## Crystals that contain vanadium: Debye temperature and maximum zone-centre phonon frequency without LO shift

This page collects calculated Debye temperature and maximum zone-centre phonon frequency without LO shift for 13 crystals that contain vanadium. The calculations used MACE-MPA-0 as implemented in MACE 0.3.16.

\begin{tabular}{lrrr}
\hline
crystal & structure & elastic Debye temperature (K) & max. phonon at Γ, no LO shift (cm⁻¹) \\
\hline
TiVO4 & P-42\_1m & 684.46 & 717 \\
TiVO4 & Pc & 631.81 & 745 \\
TaV4CN4 & P3m1 & 578.56 & 484 \\
K2TaVO6 & P4/mmm & 650.77 & 753 \\
Ta2V3CN4 & P3m1 & 465.28 & 493 \\
VCoSi & half-Heusler & 505.49 & 333 \\
VSb3N5 & Cm & 220.77 & 889 \\
V6NiCu & Pm-3 & 406.27 & 178 \\
VMn2Al & Heusler & 530.81 & 337 \\
TiVC & R3m & 378.36 & 566 \\
Zr3V2N5 & Immm & 601.89 & 543 \\
Li2NbVO6 & Amm2 & 331.30 & 891 \\
VW3Si8 & Cmmm & 626.63 & 400 \\
\hline
\end{tabular}

The maximum zone-centre phonon frequency without LO shift is highest for Li2NbVO6 and lowest for V6NiCu, with values of 891 cm⁻¹ and 178 cm⁻¹. We see no clear link between the maximum zone-centre phonon frequency without LO shift and the Debye temperature among these crystals. The mean maximum zone-centre phonon frequency without LO shift is 776 cm⁻¹ for the 4 crystals that contain oxygen and 469 cm⁻¹ for all others.